# Computed values of lattice parameter a and band gap in crystals with the antifluorite structure that contain selenium

The workflow computed lattice parameter a and band gap for 6 crystals with the antifluorite structure that contain selenium. It used PBEsol as the method and VASP 6.6.1 as the program. The results are collected in the following table. The mean atomic mass is fixed by the composition. The calculations play no part in it.

\begin{tabular}{lrrr}
\hline
crystal & a (Å) & mean atomic mass (u) & band gap (eV) \\
\hline
Li2Se & 5.9467 & 31.0 & 2.808 \\
Na2Se & 6.7615 & 41.7 & 1.991 \\
K2Se & 7.6185 & 52.4 & 2.103 \\
Rb2Se & 7.9558 & 83.3 & 1.808 \\
Ag2Se & 6.2937 & 98.2 & 0.000 \\
Cs2Se & 8.3023 & 114.9 & 1.843 \\
\hline
\end{tabular}

In this table, a larger band gap tends to go with a lower mean atomic mass. The tendency has exceptions. Compare K2Se with Na2Se. The band gap is 2.103 eV for K2Se and 1.991 eV for Na2Se, so it is larger for K2Se. The mean atomic mass is 52.4 u for K2Se and 41.7 u for Na2Se, which is higher for K2Se.